## Mean nearest-neighbour distance and work function of films with (0001) faces

The table below lists the mean nearest-neighbour distance and work function of 12 films with (0001) faces, as calculated with PBE in GPAW.

| crystal | crystal structure | film | mean nearest-neighbour distance (Å) | work function (eV) |
|---|---|---|---|---|
| LiPb(0001) | – | 12 Å, Li at the surface | 3.0674 | 3.2 |
| In2Ag(0001) | – | 7 Å, In at the surface | 2.9132 | 3.7 |
| In3Bi2(0001) | – | 14 Å, Bi at the surface | 3.3526 | 3.9 |
| MgAl2(0001) | – | 7 Å, Al at the surface | 2.9604 | 4.1 |
| Al2In3(0001) | – | 14 Å, Al at the surface | 3.1490 | 4.1 |
| TaSi2(0001) | P6_422 | 8.8 Å | 2.6022 | 4.2 |
| Li3Ga2(0001) | R-3m | 13.8 Å | 2.6480 | 4.2 |
| Ti3Se4(0001) | P6_3/m | 7.1 Å | 2.4773 | 4.6 |
| NbCo3(0001) | P6_3/mmc | 4.1 Å | 2.4446 | 4.7 |
| Co2Ru(0001) | CdI2 type | 6.2 Å | 2.5415 | 5.0 |
| Co(0001) | – | 10 Å, Co at the surface | 2.4461 | 5.0 |
| Pt2Ru3(0001) | – | 11 Å, Pt at the surface | 2.6510 | 5.4 |

The mean nearest-neighbour distance ranges from 2.4446 Å for NbCo3(0001) to 3.3526 Å for In3Bi2(0001). For most entries, a larger work function is accompanied by a smaller mean nearest-neighbour distance. An exception is found in Pt2Ru3(0001) and Ti3Se4(0001): Pt2Ru3(0001) has the larger work function of the two (5.4 eV against 4.6 eV), yet its mean nearest-neighbour distance is larger than that of Ti3Se4(0001) (2.6510 Å against 2.4773 Å). Similarly, the tendency is not reproduced in the comparison of Al2In3(0001) with In2Ag(0001). Of the two, Al2In3(0001) has the larger work function (4.1 eV, compared with 3.7 eV for In2Ag(0001)), while its mean nearest-neighbour distance (3.1490 Å) is larger than that of In2Ag(0001) (2.9132 Å).